# Results for point defects in crystals that contain phosphorus: maximum gap near the Fermi level and defect formation energy

For 12 point defects in crystals that contain phosphorus, the table shows maximum gap near the Fermi level and defect formation energy. These are results of PBEsol calculations run in ABINIT.

```
crystal,crystal structure,defect,max. gap near the Fermi level (eV),defect formation energy (eV)
Al2InP3,Imm2,"Al-on-In antisite, cell of 30 atoms",1.476,-0.696
AlInP2,P-4m2,"In vacancy, −1% biaxial strain in the (001) plane, cell of 31 atoms",1.135,3.970
BP,Imm2,"B-on-P antisite, −1.2% biaxial strain in the (110) plane, cell of 32 atoms",0.784,3.920
AlGa2P3,P3m1,"Cu interstitial, cell of 25 atoms",0.736,1.800
Al2Ga3P5,R3m,"P-on-Ga antisite (site 2 of 3), cell of 30 atoms",0.723,2.732
GaBP2,R3m,"B vacancy, cell of 27 atoms",0.674,0.868
AlBP2,R3m,"B-on-Al antisite, cell of 28 atoms",0.659,0.046
B2PN,P3m1,"N-on-P antisite, cell of 36 atoms",0.590,-1.916
InP,zinc blende,"Li interstitial, cell of 33 atoms",0.564,0.109
Al4SbAs2P,Pm,"Li interstitial, cell of 33 atoms",0.503,0.139
CuP2,P2_1/c,"P vacancy (4-fold site), cell of 23 atoms",0.248,2.430
PtP2,Pa-3,"Pt vacancy, cell of 23 atoms",0.246,6.254
```

Knowing the maximum gap near the Fermi level of a crystal in this table says little about its defect formation energy. The defect formation energy ranges from -1.916 eV for the N-on-P antisite in B2PN to 6.254 eV for the Pt vacancy in PtP2. The energies refer to neutral defects and to exchange of atoms with the pure elements.